### Films with (100) faces: calculated work function and density of states near the Fermi level

The table below lists the work function and density of states near the Fermi level of 9 films with (100) faces, as calculated with LDA in Quantum ESPRESSO 7.5.

| crystal | crystal structure | film | work function (eV) | DOS within 0.2 eV of the Fermi level (states/eV per atom) |
|---|---|---|---|---|
| Cu2IN(100) | I-4m2 | 7.1 Å | 5.411 | 0.489 |
| WMoSi4(100) | C2/m | 11.7 Å | 4.614 | 0.402 |
| Sn(100) | I4_1/amd | 17.3 Å | 4.270 | 0.484 |
| Ta5VC6(100) | C2/m | 19.8 Å | 3.974 | 0.314 |
| Nb2ReW3(100) | – | 10 Å, Re at the surface | 4.497 | 1.145 |
| Nb2W2Mo(100) | C2/m | 12.9 Å | 3.876 | 0.624 |
| InPt2As(100) | Pmn2_1 | 5.5 Å | 4.985 | 0.500 |
| WO2(100) | rutile | 9.9 Å | 6.215 | 0.363 |
| Nb2NiW3(100) | – | 10 Å, Ni at the surface | 4.164 | 1.044 |

Among all entries, WO2(100) shows the largest work function and Nb2W2Mo(100) the smallest work function, with values of 6.215 eV and 3.876 eV respectively. In this table, density of states near the Fermi level and work function show no clear relation to each other. Averaged over the 3 crystals that contain niobium, the work function is 4.179 eV. For the rest of the table the mean is 4.912 eV.